The table below lists the change in volume per atom, substitution energy and distance to the site's neighbours of 11 arsenic-doped crystals, as calculated with PET-MAD-S 1.6 in UPET.

| crystal | crystal structure | defect | change in volume (%) | substitution energy (eV) | mean distance to neighbours (Å) |
|---|---|---|---|---|---|
| Pd6SiGe2 | P-6 | As-doped, cell of 27 atoms | 0.181 | 0.33 | 2.542 |
| Si3Ge2 | C2/m | As-doped, cell of 30 atoms | 0.610 | 0.30 | 2.476 |
| Ga3SbP2 | P3m1 | As-doped, cell of 36 atoms | 0.685 | 0.09 | 2.473 |
| LiPF6 | R-3 | As-doped, cell of 32 atoms | 1.841 | 3.01 | 1.740 |
| AlIn4P5 | I-4 | As-doped, cell of 30 atoms | 0.659 | 0.04 | 2.609 |
| Al3Ga3Sb2P4 | Pmm2 | As-doped, cell of 24 atoms | -1.854 | -0.57 | 2.471 |
| FeSi | CsCl type | As-doped, cell of 32 atoms | 1.202 | 2.23 | 2.377 |
| Ti4AlGeC2 | P-6m2 | As-doped, cell of 32 atoms | -0.378 | -0.44 | 2.883 |
| Si3Ge | R-3 | As-doped, cell of 32 atoms | 0.134 | -0.10 | 2.476 |
| Si5Ge | C2/m | As-doped, cell of 24 atoms | -0.094 | 0.17 | 2.448 |
| MoP | WC type | As-doped, −0.8% biaxial strain in the (0001) plane, cell of 36 atoms | 0.411 | 0.97 | 2.505 |

A tendency is apparent: where the change in volume per atom is larger, the substitution energy is usually higher as well. One exception is As-doped Ga3SbP2, compared with As-doped Pd6SiGe2. Although the change in volume per atom of As-doped Ga3SbP2 is larger (0.685 % against 0.181 %), its substitution energy (0.09 eV) is lower than that of As-doped Pd6SiGe2 (0.33 eV). The comparison of As-doped AlIn4P5 with As-doped Si5Ge also runs counter to the tendency, since As-doped AlIn4P5 has a larger change in volume per atom than As-doped Si5Ge, 0.659 % against -0.094 %, but its substitution energy of 0.04 eV is lower than the 0.17 eV found for As-doped Si5Ge.

All defects considered are neutral. Their energies are given for atoms exchanged with the pure elements.